### Band gap and mean nearest-neighbour distance in sheets that contain antimony from calculations

This table lists the band gap and mean nearest-neighbour distance of 6 sheets that contain antimony. The values were calculated with LDA in the unnamed code.

| crystal | form | band gap (eV) | mean nearest-neighbour distance (Å) |
|---|---|---|---|
| BSb | single layer | 0.3 | 2.12 |
| Bi3Sb3Te5Se4 | single layer | 0.6 | 2.92 |
| BiSb3As2Te5Se4 | single layer | 0.4 | 2.81 |
| Sb4Te4SeS | 2 layers | 0.4 | 2.81 |
| Sb3As3Te5Se4 | single layer | 0.5 | 2.78 |
| BiSbSe3 | single layer | 0.6 | 2.82 |

The mean nearest-neighbour distance and the band gap seem to rise together. There may be exceptions to this. The trend does not hold for BiSb3As2Te5Se4 and Sb3As3Te5Se4. BiSb3As2Te5Se4 has a mean nearest-neighbour distance of 2.81 Å, while Sb3As3Te5Se4 has 2.78 Å. However, BiSb3As2Te5Se4 has a band gap of 0.4 eV, which is smaller than the 0.5 eV of Sb3As3Te5Se4.